The following band gaps values were obtained from GPAW calculations with GLLB-SC. The set comprised 11 crystals that contain fluorine. Structural relaxation had been done separately, with r2SCAN. No calculation was needed for the mean atomic mass, which followed from the formula.

```
crystal           mean atomic mass (u)  band gap (eV)
BaBrF (P4/nmm)                   78.74          8.460
Hg2IF (I4mm)                    136.77          2.886
MgF2 (Pa-3)                      20.77         12.643
CaSnF6 (Fm-3m)                   34.10         10.391
YOF (R-3m)                       41.30          8.610
RbAsF6 (R-3)                     34.30          9.514
MgF2 (rutile)                    20.77         12.800
BiF3 (ReO3 type)                 66.49          5.468
Cd2HgF6 (P-3m1)                  59.93          4.482
BiF3 (Fm-3m)                     66.49          7.884
K2SnF6 (Fm-3m)                   34.54         10.165
```

As a rule, where the mean atomic mass was higher, the band gap was smaller. BaBrF and Cd2HgF6 went against this trend. BaBrF had the higher mean atomic mass of the two (78.74 u against 59.93 u), yet its band gap was larger: 8.460 eV against 4.482 eV. The largest band gap in the table belonged to MgF2 (rutile), at 12.800 eV, and the smallest to Hg2IF, at 2.886 eV.